# Longitudinal speed of sound and minimum optical phonon frequency of crystals of three elements

Below are the longitudinal speed of sound and minimum optical phonon frequency of 8 crystals of three elements. All values were calculated with SevenNet-l3i5 using SevenNet.

\begin{tabular}{lrr}
\hline
crystal & longitudinal speed of sound (km/s) & min. optical phonon at Γ (cm⁻¹) \\
\hline
NaLiSe2 (P6\_3/mmc) & 2.857 & 23.4 \\
Zn4TeSe3 (P3m1) & 3.846 & 32.2 \\
B4SbAs5 (R3m) & 4.811 & 37.3 \\
Ag3Pd3Sn2 (Pmm2) & 3.760 & 47.4 \\
Cd5SeS4 (C2/m) & 4.216 & 48.4 \\
ZnSiO3 (R32) & 7.627 & 70.9 \\
ZnCdO2 (P-4m2) & 4.990 & 95.9 \\
NbSF2 (P4/mmm) & 6.690 & 103.6 \\
\hline
\end{tabular}

None of the other crystals reaches the longitudinal speed of sound of ZnSiO3, which is 7.627 km/s, and none goes below that of NaLiSe2, which is 2.857 km/s. On the whole, the longitudinal speed of sound follows the minimum optical phonon frequency upward, although some crystals may not fit the trend. A case that breaks the pattern is Ag3Pd3Sn2 next to Zn4TeSe3. Its minimum optical phonon frequency is higher, 47.4 cm⁻¹ compared with 32.2 cm⁻¹, and still its longitudinal speed of sound is lower, 3.760 km/s compared with 3.846 km/s. Splitting the table, we find a mean longitudinal speed of sound of 3.640 km/s for the 3 crystals that contain selenium and 5.576 km/s for the others.